### Formation energy and maximum atomic spin moment of crystals that contain iron: calculated values

The table below lists the formation energy and maximum atomic spin moment of 9 crystals that contain iron, as they were calculated with PBE in VASP 6.6.1. No calculation was needed for the mean atomic mass, which was obtained from the formula of each crystal.

| crystal | structure | formation energy (eV/atom) | mean atomic mass (u) | max. spin moment of an atom (μB) |
|---|---|---|---|---|
| FeCoB2 | Cc | -0.362 | 34.1 | 1.05 |
| ZrFeO3 | R3c | -2.359 | 39.0 | 3.43 |
| Cr3FeCoMoB4 | Pm | -0.398 | 41.0 | 1.62 |
| MnFe4B2P | I4/mcm | -0.410 | 41.4 | 2.17 |
| La2CrFeO6 | P4/mmm | -2.542 | 48.2 | 2.80 |
| FeRhC | Pnma | 0.345 | 56.9 | 1.19 |
| Cd3FeO4 | Fmmm | -0.889 | 57.1 | 2.31 |
| KBa2Fe6As6 | C2/m | -0.477 | 73.2 | 1.72 |
| FePd3Pb2Sb2 | Cmc2_1 | -0.135 | 129.1 | 2.66 |

As a tendency, the maximum atomic spin moment decreased across the table as the formation energy increased. One exception was FePd3Pb2Sb2: its formation energy was higher than that of KBa2Fe6As6 (-0.135 eV/atom against -0.477 eV/atom), yet its maximum atomic spin moment, 2.66 μB, was larger than the 1.72 μB of KBa2Fe6As6. Crystals that contain oxygen, of which there were 3, had a mean maximum atomic spin moment of 2.85 μB, compared with 1.74 μB for all others.